A table of crystals of three elements with their Debye temperature, longitudinal speed of sound and minimum optical phonon frequency

The table below lists the Debye temperature, longitudinal speed of sound and minimum optical phonon frequency of 10 crystals of three elements, as calculated with PBEsol in the unnamed plane-wave code.

<table>
<tr><th>crystal</th><th>structure</th><th>elastic Debye temperature (K)</th><th>longitudinal speed of sound (km/s)</th><th>min. optical phonon at Γ (cm⁻¹)</th></tr>
<tr><td>CaCuBi</td><td>Pnma</td><td>236</td><td>3.6</td><td>42.05</td></tr>
<tr><td>SrMgGe</td><td>P-6m2</td><td>270</td><td>4.2</td><td>62.24</td></tr>
<tr><td>Ru3OsSb8</td><td>C2/m</td><td>359</td><td>5.1</td><td>66.54</td></tr>
<tr><td>W3MoN4</td><td>P-6m2</td><td>527</td><td>6.5</td><td>68.97</td></tr>
<tr><td>SrPdP</td><td>P6_3/mmc</td><td>293</td><td>4.7</td><td>74.49</td></tr>
<tr><td>Sc6Ga2O</td><td>Fm-3m</td><td>422</td><td>5.9</td><td>81.74</td></tr>
<tr><td>NbRuGe</td><td>P-6m2</td><td>417</td><td>6.0</td><td>116.41</td></tr>
<tr><td>Zr2HfN3</td><td>P-3m1</td><td>605</td><td>7.2</td><td>124.43</td></tr>
<tr><td>Ti2GaC</td><td>R-3m</td><td>592</td><td>7.1</td><td>132.10</td></tr>
<tr><td>Ti2CuRu</td><td>P4mm</td><td>422</td><td>5.9</td><td>151.92</td></tr>
</table>

A general tendency may be observed here: the higher the Debye temperature, the higher, as a rule, the minimum optical phonon frequency. Consider, as a counterexample, W3MoN4 and NbRuGe. The Debye temperature is 527 K for W3MoN4 and 417 K for NbRuGe, whereas the minimum optical phonon frequency is 68.97 cm⁻¹ and 116.41 cm⁻¹, so the minimum optical phonon frequency of W3MoN4 is lower despite its higher Debye temperature.

A second exception is found in Zr2HfN3 and Ti2CuRu: Zr2HfN3 has the higher Debye temperature (605 K against 422 K), yet its minimum optical phonon frequency of 124.43 cm⁻¹ is lower than that of Ti2CuRu, which is 151.92 cm⁻¹. The minimum optical phonon frequency ranges from 42.05 cm⁻¹ for CaCuBi to 151.92 cm⁻¹ for Ti2CuRu.